Crystals of space group Pnnm: lattice parameter c and formation energy

Below are the lattice parameter c and formation energy of 7 crystals of space group Pnnm. All values were calculated with PBE, using Quantum ESPRESSO.

| crystal | c (Å) | formation energy (eV/atom) |
|---|---|---|
| RuAs2 | 3.01 | -0.369 |
| PtGe2 | 2.98 | -0.341 |
| RuSb2 | 3.23 | -0.213 |
| In2B | 3.79 | 0.606 |
| CuAuSn2 | 4.38 | -0.106 |
| RuP2 | 2.90 | -0.634 |
| CrB4 | 2.85 | -0.302 |

In the table, In2B has the highest formation energy, at 0.606 eV/atom, and RuP2 has the lowest formation energy, at -0.634 eV/atom. Crystals with a higher formation energy mostly have a larger lattice parameter c as well.

Compare CrB4 with RuAs2: the formation energy is -0.302 eV/atom and -0.369 eV/atom, so CrB4 has the higher formation energy. The lattice parameter c of CrB4 (2.85 Å) is nevertheless smaller than that of RuAs2 (3.01 Å). The 3 crystals that contain ruthenium have a mean formation energy of -0.405 eV/atom. The others have a mean of -0.036 eV/atom. The formation energy increases at every step along RuP2 -0.634 eV/atom, RuAs2 -0.369 eV/atom, RuSb2 -0.213 eV/atom, where only one element changes down a group.